Results for crystals that contain boron: density, formation energy and mean nearest-neighbour distance

Listed below are the calculated density, formation energy and mean nearest-neighbour distance of 10 crystals that contain boron. All values come from PET-OMat-S calculations carried out in UPET.

| crystal | structure | density (g/cm³) | formation energy (eV/atom) | mean nearest-neighbour distance (Å) |
|---|---|---|---|---|
| MnMoB4 | Pmmm | 6.496 | -0.27 | 1.9289 |
| Fe5SnB2 | I4/mcm | 7.629 | -0.09 | 2.1252 |
| ScGa3B3 | R3m | 4.051 | 0.26 | 1.9507 |
| AlGaB4As6 | Cm | 4.830 | 0.01 | 2.1597 |
| InBAs2 | P-4m2 | 5.475 | 0.19 | 2.2981 |
| AlB2 | P6/mmm | 3.144 | -0.03 | 1.9536 |
| MnB2 | R-3m | 5.543 | -0.34 | 1.8548 |
| B3SbAs2 | P3m1 | 5.439 | 0.19 | 2.1088 |
| LaRh2B2C | I4/mmm | 8.021 | -0.62 | 1.9533 |
| NiB | Cmcm | 7.191 | -0.22 | 1.9514 |

Crystals with a higher density tend to have a lower formation energy. An exception is found in Fe5SnB2 and MnB2: although the density of Fe5SnB2 is higher (7.629 g/cm³ against 5.543 g/cm³), its formation energy is higher than that of MnB2 (-0.09 eV/atom against -0.34 eV/atom).